# Results for point defects in crystals that contain iridium: outward shift of the neighbours, density of states near the Fermi level and maximum shift of a host atom

This table lists the outward shift of the neighbours, density of states near the Fermi level and maximum shift of a host atom of 13 point defects in crystals that contain iridium. All values were calculated with r2SCAN in the unnamed plane-wave code.

| crystal | crystal structure | defect | mean outward shift of neighbours (Å) | DOS within 0.4 eV of the Fermi level (states/eV per atom) | max. shift of a host atom (Å) |
|---|---|---|---|---|---|
| TiIrO4 | Cmmm | O vacancy (next to 1 Ir and 2 Ti), cell of 23 atoms | -0.03 | 0.4 | 0.51 |
| IrWO5 | Amm2 | Ir-on-W antisite, cell of 28 atoms | 0.04 | 0.3 | 0.51 |
| Hf4Ti3IrSi8 | Pm | Si vacancy (site 6 of 8), cell of 31 atoms | 0.03 | 0.4 | 0.29 |
| IrBiO4 | C2/c | Bi vacancy, cell of 35 atoms | -0.02 | 0.6 | 0.28 |
| SrCaIr3O8 | R3m | Ca-on-Ir antisite, cell of 26 atoms | 0.24 | 0.5 | 0.27 |
| LaIrSi3 | I4mm | Ir vacancy, cell of 24 atoms | -0.01 | 0.3 | 0.26 |
| TiAlIr2 | P4/mmm | Ir vacancy, cell of 31 atoms | -0.05 | 0.4 | 0.12 |
| BaGa6Ir | P4/mmm | Ga-on-Ir antisite, cell of 32 atoms | 0.12 | 0.3 | 0.12 |
| TiIr2WO8 | Immm | O vacancy (next to 2 Ir and 1 Ti), cell of 23 atoms | -0.05 | 0.3 | 0.11 |
| Al2CuIr | Cmme | Cu-on-Ir antisite, cell of 32 atoms | 0.00 | 0.2 | 0.07 |
| Al4CuIr | I422 | Cu vacancy, cell of 23 atoms | -0.03 | 0.4 | 0.05 |
| VIr3 | Cu3Au type | Ir-on-V antisite, cell of 32 atoms | 0.02 | 0.7 | 0.02 |
| Nb3Ir | Pm-3n | Ir vacancy, cell of 31 atoms | 0.01 | 0.8 | 0.02 |

Sort the crystals by the outward shift of the neighbours, and the maximum shift of a host atom shows no clear pattern.